# Calculated formation energy and lattice parameter c of crystals of space group P6/m that contain boron

For 12 crystals of space group P6/m that contain boron, the formation energy and lattice parameter c given here were calculated with PBE, using VASP 6.6.1.

```
crystal     formation energy (eV/atom)  c (Å)
Zr7Ni6B8                         -0.66   3.44
Ta7Co6B8                         -0.63   3.29
Ta7Fe6B8                         -0.64   3.19
Nb7Mn6B8                         -0.56   3.15
Ti7Co6B8                         -0.76   3.14
Nb7Mn6B6C2                       -0.45   3.12
V7Ni6B8                          -0.55   3.10
Nb7Mn6B2C6                       -0.02   3.05
Ta7Mn6B2C6                       -0.07   3.03
NbV6Ru6B8                        -0.59   3.00
NbCr6Ru6B8                       -0.33   2.96
V7Co6B2C6                        -0.11   2.83
```

At -0.02 eV/atom, the formation energy of Nb7Mn6B2C6 is the highest listed here. The lowest value, -0.76 eV/atom, is that of Ti7Co6B8. The lattice parameter c and the formation energy tend to move in opposite directions: a larger lattice parameter c usually comes with a lower formation energy. For Ta7Co6B8 (lattice parameter c 3.29 Å, formation energy -0.63 eV/atom) and Ti7Co6B8 (lattice parameter c 3.14 Å, formation energy -0.76 eV/atom), the tendency fails: the larger lattice parameter c belongs to Ta7Co6B8, yet its formation energy is higher. Averaged over the 4 crystals that contain carbon, the formation energy is -0.16 eV/atom, compared with -0.59 eV/atom for the rest. With lattice parameters c of 3.14 Å and 3.12 Å, Ti7Co6B8 and Nb7Mn6B6C2 are almost alike in this respect, yet their formation energies of -0.76 eV/atom and -0.45 eV/atom are clearly apart.